**Elastic constant C11, Poisson's ratio and elastic constant C13 of crystals of three elements**

Each row of the table is one of 9 crystals of three elements, and the columns give the elastic constant C11, Poisson's ratio and elastic constant C13. These numbers were not measured but calculated, with PET-OMAD-S in UPET 0.3.1.

```
crystal    structure  C11 (GPa)  Poisson's ratio  C13 (GPa)
K4ZnP2          R-3m      31.31           0.2977       7.98
Ba2SbCl         R-3m      46.40           0.2640      14.96
ZnAl2Te4       P-42m      53.62           0.2604      25.41
BaTiF6          R-3m      92.36           0.3055      26.68
MgSiAs2         P3m1      65.05           0.3509      33.07
GaSn2N      P6_3/mmc     104.40           0.3474      43.44
In2Ag3Au3      P-6m2     136.19           0.3984      94.32
Ta2SiC        P4/mmm     342.15           0.3201      96.23
InCuO2          R-3m     176.13           0.3851     101.50
```

As a rule, crystals with a higher Poisson's ratio also have a higher elastic constant C13, though the rule does not hold in every case. One exception is given by K4ZnP2 and ZnAl2Te4, with values of Poisson's ratio of 0.2977 and 0.2604 and values of elastic constant C13 of 7.98 GPa and 25.41 GPa. Here the crystal with the higher Poisson's ratio, K4ZnP2, has the lower elastic constant C13. Among these crystals, the Poisson's ratio is highest for In2Ag3Au3, where it reaches 0.3984. It is lowest for ZnAl2Te4, at 0.2604.